For this sheet I ran PBE calculations in the unnamed code on 15 crystals of two elements. The table gives the resulting volume per atom and density. The column of mean atomic mass needs no calculation, since the formula determines it.

```
crystal            mean atomic mass (u)  volume per atom (Å³)  density (g/cm³)
BeH (Pmmm)                          5.0                  12.6             0.66
TiSi5 (P-6m2)                      31.4                  15.0             3.48
NaHf (rock salt)                  100.7                  25.1             6.67
RhGe (rock salt)                   87.8                  16.2             8.99
Sc3C (Cu3Au type)                  36.7                  16.2             3.77
Na2Ga (I4_1/amd)                   38.6                  28.6             2.24
Se3S2 (R-3m)                       60.2                  20.5             4.88
H2Se (rutile)                      27.0                  14.1             3.17
SiB6 (P6/mmm)                      13.3                  11.5             1.91
Hf2Si3 (P6/mmm)                    88.2                  23.3             6.29
AgI (CsCl type)                   117.4                  28.6             6.80
Ga2O (P-3m1)                       51.8                  17.8             4.84
LiC3 (P6_3/m)                      10.7                  15.7             1.14
SiCl (Fd-3m)                       31.8                  18.6             2.84
PbI3 (P6/mmm)                     147.0                  43.5             5.61
```

Crystals with a higher mean atomic mass mostly have a larger volume per atom as well. One counterexample is RhGe compared with Na2Ga. Its mean atomic mass is higher (87.8 u versus 38.6 u), while its volume per atom is smaller (16.2 Å³ versus 28.6 Å³). In this table PbI3 has the largest volume per atom, 43.5 Å³, and SiB6 the smallest, 11.5 Å³.